### Calculated defect formation energy and maximum gap near the Fermi level of point defects in crystals that contain oxygen

Here you find 9 point defects in crystals that contain oxygen with their defect formation energy and maximum gap near the Fermi level, each calculated with PBE in VASP.

| crystal | crystal structure | defect | defect formation energy (eV) | max. gap near the Fermi level (eV) |
|---|---|---|---|---|
| Mg2SiGeO6 | Cm | Mg vacancy (6-fold site), cell of 29 atoms | 8.0 | 2.88 |
| GdH3O3 | P6_3/m | O vacancy, cell of 27 atoms | 3.8 | 2.82 |
| ZrTiPb2O6 | Imm2 | Ti-on-Zr antisite, cell of 40 atoms | 0.8 | 2.49 |
| Mg5ZnO6 | P-6m2 | O vacancy (site 4 of 4), cell of 35 atoms | 4.4 | 2.29 |
| LaAlO3 | Imma | O vacancy (site 1 of 2), cell of 39 atoms | 6.2 | 2.18 |
| ZnSn2O3 | – | O vacancy (next to 1 Sn and 3 Zn), sheet, cell of 35 atoms | 3.3 | 1.82 |
| LiAgO | P-42m | Li vacancy, cell of 23 atoms | 3.0 | 0.89 |
| MgZnO2 | R-3m | O vacancy (next to 6 Mg), cell of 31 atoms | 6.6 | 0.65 |
| LiCoO2 | R-3m | Co-on-Li antisite, +2% biaxial strain in the (0001) plane, cell of 28 atoms | 3.9 | 0.42 |

The defect formation energy goes up and down with no clear dependence on the maximum gap near the Fermi level.